This table collects calculated values of volume per atom and density for 20 crystals that contain palladium. The calculations used PBE as implemented in VASP. No calculation enters the mean atomic mass. It is derived from the formula of each crystal.

| crystal | structure | volume per atom (Å³) | density (g/cm³) | mean atomic mass (u) |
|---|---|---|---|---|
| Be4Pd | Pm-3m | 10.46 | 4.5 | 28.49 |
| Be4PdP | F-43m | 10.22 | 4.7 | 28.91 |
| CoPdH2 | R-3m | 8.06 | 8.6 | 41.84 |
| Al4Ni3Pd | I4/mmm | 12.79 | 6.3 | 48.80 |
| PdGe3F4 | Pm-3m | 15.91 | 5.2 | 50.04 |
| LiNi3Pd | Pm-3m | 19.32 | 5.0 | 57.89 |
| PdIrSi4 | Cmmm | 18.74 | 6.1 | 68.50 |
| PdPt2S6 | P-3m1 | 23.21 | 5.5 | 76.55 |
| CoPdGe3 | P4/mmm | 21.34 | 6.0 | 76.65 |
| TiPdBr3 | P4mm | 30.13 | 4.3 | 78.80 |
| Hf2Pd2Se2Br2O3 | P6mm | 22.04 | 6.4 | 85.05 |
| Zr3PdSe4 | P4/mmm | 19.09 | 7.6 | 87.00 |
| Pd3PtB2 | P3m1 | 12.62 | 11.8 | 89.33 |
| Zr4ZnPd | F-43m | 20.98 | 7.1 | 89.45 |
| PdGe | P4/nmm | 16.14 | 9.2 | 89.53 |
| PdSn2Se5 | I4/mcm | 23.70 | 6.5 | 92.34 |
| RbPd | WC type | 27.60 | 5.8 | 95.94 |
| InPd | CsCl type | 18.08 | 10.2 | 110.62 |
| PdPt2 | fluorite | 18.26 | 15.1 | 165.53 |
| Hg2Pd | Pnnm | 26.70 | 10.5 | 169.20 |

The mean atomic mass broadly follows the density. CoPdH2 and RbPd form an exception. The density of CoPdH2 (8.6 g/cm³) is higher than that of RbPd (5.8 g/cm³). Even so, the mean atomic mass of CoPdH2 (41.84 u) is lower than that of RbPd (95.94 u). Heavier atoms would by themselves make RbPd denser than CoPdH2. The atoms of RbPd, however, take up more space. The volume per atom is 27.60 Å³ for RbPd and 8.06 Å³ for CoPdH2. This is why RbPd is the less dense crystal. The tendency also fails for Al4Ni3Pd and TiPdBr3. The density is higher for Al4Ni3Pd (6.3 g/cm³) than for TiPdBr3 (4.3 g/cm³). The mean atomic mass, by contrast, is lower for Al4Ni3Pd (48.80 u) than for TiPdBr3 (78.80 u). The lower density of TiPdBr3 compared with Al4Ni3Pd comes from the room its atoms occupy. Its volume per atom is 30.13 Å³, against 12.79 Å³ for Al4Ni3Pd. This outweighs the heavier atoms of TiPdBr3. Among these crystals, PdPt2 reaches the highest density. The crystal with the lowest density is TiPdBr3. Averaged over the 3 crystals that contain platinum, the density is 10.8 g/cm³. For the remaining crystals the mean is 6.7 g/cm³.